Crystals of space group P4/mmm that contain platinum: density and net spin moment per atom

I ran 8 crystals of space group P4/mmm that contain platinum through the unnamed code at the r2SCAN level. The table gives their density and net spin moment per atom.

```
crystal        density (g/cm³)  net moment per atom (μB)
Mn2Fe4CoPt                 9.6                      2.60
MnFe4Co2Pt                 9.9                      2.39
Mn4Co3Pt                   9.9                      2.14
FeCoPt2                   15.4                      1.49
MnCo2Ni2Pt2Ru             12.7                      1.34
CoPt                      15.8                      1.22
CoNiPt2                   15.8                      0.96
CrPdPt2                   15.5                      0.73
```

If you sort by net spin moment per atom, the density mostly drops as you go. A larger net spin moment per atom tends to mean a lower density. It doesn't hold for every pair. CoPt has a net spin moment per atom of 1.22 μB and CrPdPt2 one of 0.73 μB. Still, the density of CoPt (15.8 g/cm³) is higher than that of CrPdPt2 (15.5 g/cm³). CrPdPt2 has the smallest net spin moment per atom here, 0.73 μB. At the other end is Mn2Fe4CoPt, with 2.60 μB. Group the crystals by whether they contain manganese. The 4 that do have a mean net spin moment per atom of 2.12 μB. The others come to 1.10 μB.